We calculate the Fermi velocity and formation energy of 8 crystals of two elements with LDA, using VASP 6.6.1, and collect the values in the table below.

```json
[
  {"crystal": "AlPd3 (Cu3Au type)", "mean Fermi velocity (×10⁵ m/s)": 3.6, "formation energy (eV/atom)": -0.644},
  {"crystal": "TiAl (WC type)", "mean Fermi velocity (×10⁵ m/s)": 3.0, "formation energy (eV/atom)": -0.256},
  {"crystal": "HfCu (CsCl type)", "mean Fermi velocity (×10⁵ m/s)": 2.8, "formation energy (eV/atom)": -0.101},
  {"crystal": "Hg2Sn (antifluorite)", "mean Fermi velocity (×10⁵ m/s)": 11.1, "formation energy (eV/atom)": 0.035},
  {"crystal": "AlW (Cmme)", "mean Fermi velocity (×10⁵ m/s)": 5.0, "formation energy (eV/atom)": 0.081},
  {"crystal": "CoGe (P6_3/mmc)", "mean Fermi velocity (×10⁵ m/s)": 3.4, "formation energy (eV/atom)": 0.175},
  {"crystal": "BaGe (P6_3/mmc)", "mean Fermi velocity (×10⁵ m/s)": 2.2, "formation energy (eV/atom)": 0.253},
  {"crystal": "GaSi (NiAs type)", "mean Fermi velocity (×10⁵ m/s)": 12.1, "formation energy (eV/atom)": 0.292}
]
```

In this table, the formation energy does not follow the Fermi velocity in any clear way.